Comparing net spin moments per atom across crystals that contain oxygen

To get a feel for how such data can be read, we start from a table of 19 crystals that contain oxygen. Their net spin moments per atom were calculated with AM05 in Quantum ESPRESSO. The structures used here were not relaxed with the same method but had been relaxed beforehand with PBE. We should keep in mind that the mean atomic mass is fixed by the formula and is therefore not a calculated result.

```
crystal              mean atomic mass (u)  net moment per atom (μB)
MnCdO2 (R-3m)                       49.84                     1.240
LuMnCoO4 (R3m)                      50.41                     0.978
InFeH2O4 (Pm)                       29.58                     0.625
Li2V3MnO8 (P6_3mc)                  24.97                     0.564
LuCoNiO4 (R3m)                      50.94                     0.533
HfNiO3 (R-3)                        57.04                     0.400
CrInH2O4 (Pm)                       29.10                     0.375
Li2MnMo3O8 (P6_3mc)                 34.62                     0.357
Co3Au3O8 (R32)                      63.98                     0.337
VO2 (P4_2/mnm)                      27.65                     0.325
LiVNiO4 (Cmcm)                      25.80                     0.286
NiAs2O6 (P-31m)                     33.84                     0.222
MnCoC2O6 (R-3)                      23.39                     0.200
NbRuO4 (Cmmm)                       43.00                     0.135
HfTi2VO8 (P2)                       37.76                     0.083
Sr2CuWO6 (I4/m)                     51.86                     0.071
Ca3VBiO7 (I4mm)                     41.01                     0.054
La3Ti2AlO9 (P-3m1)                  45.56                     0.000
CoNiO2 (Pmmm)                       37.41                     0.000
```

If we separate the crystals that contain manganese from the others, we find a mean net spin moment per atom of 0.668 μB for these 5 and 0.246 μB for the remaining ones. Sorting the table by mean atomic mass leaves the values of net spin moment per atom in no recognisable order, so the two appear unrelated in this set.